The following table contains minimum optical phonon frequency, transverse speed of sound and density for 10 crystals that contain platinum. The values were calculated with MACE at the MACE-MPA-0 level.

| crystal | min. optical phonon at Γ (cm⁻¹) | transverse speed of sound (km/s) | density (g/cm³) |
|---|---|---|---|
| Fe5Ni4Pt (Pmmm) | 49.83 | 2.9 | 9.81 |
| Co2CuPt (Cm) | 101.33 | 2.6 | 12.40 |
| Ti3NiPt2Ge3 (I-4m2) | 81.18 | 2.5 | 8.71 |
| CoPt (Pmma) | 75.72 | 2.4 | 15.65 |
| TiPt7Si8 (Pm) | 38.14 | 2.4 | 11.16 |
| MnFeCoPt (P4mm) | 111.13 | 2.4 | 11.43 |
| Ni3PtGe4 (Pm) | 74.47 | 2.3 | 9.42 |
| FeAuPt2 (P4/mmm) | 91.55 | 2.0 | 17.26 |
| ZnPt5Si (P4/mmm) | 58.37 | 2.0 | 16.46 |
| CuAgPtIr (P3m1) | 51.54 | 2.0 | 15.41 |

Of all entries, the minimum optical phonon frequency is highest for MnFeCoPt (111.13 cm⁻¹) and lowest for TiPt7Si8 (38.14 cm⁻¹). Within this set of crystals, the minimum optical phonon frequency shows no evident dependence on the density. When the 3 crystals that contain cobalt are taken separately, their mean minimum optical phonon frequency is 96.06 cm⁻¹, against 63.58 cm⁻¹ for all others.